## Density and volume per atom for a set of crystals of space group P4/mmm that contain nitrogen

The entries in the table are the density and volume per atom of 12 crystals of space group P4/mmm that contain nitrogen, computed with PBEsol in Quantum ESPRESSO. The mean atomic mass in the table is not a result of the calculations but follows directly from the chemical formula.

| crystal | density (g/cm³) | mean atomic mass (u) | volume per atom (Å³) |
|---|---|---|---|
| HfTaN2 | 14.78 | 96.86 | 10.886 |
| Hf5TiN6 | 12.78 | 85.36 | 11.094 |
| TaMoN2 | 12.43 | 76.23 | 10.182 |
| HfNbN2 | 11.37 | 74.85 | 10.932 |
| HfVN2 | 10.54 | 64.36 | 10.140 |
| HfTi2MoN4 | 8.79 | 53.28 | 10.065 |
| GaInN2 | 7.92 | 53.14 | 11.135 |
| LaInN2 | 7.44 | 70.44 | 15.712 |
| TiNbN2 | 7.04 | 42.20 | 9.948 |
| Y2GaInN4 | 6.68 | 52.30 | 12.994 |
| LaYN2 | 6.52 | 63.96 | 16.280 |
| MgScNO | 3.94 | 24.82 | 10.449 |

No clear trend links the density to the volume per atom among the entries listed. The density of a crystal is its mean atomic mass divided by its volume per atom. With the mass in u and the volume in Å³, multiplying by 1.6605 gives the density in g/cm³. Exchanging one element for its heavier neighbours in the same group gives no steady trend in the volume per atom, as HfVN2 10.140 Å³, HfNbN2 10.932 Å³, HfTaN2 10.886 Å³ shows.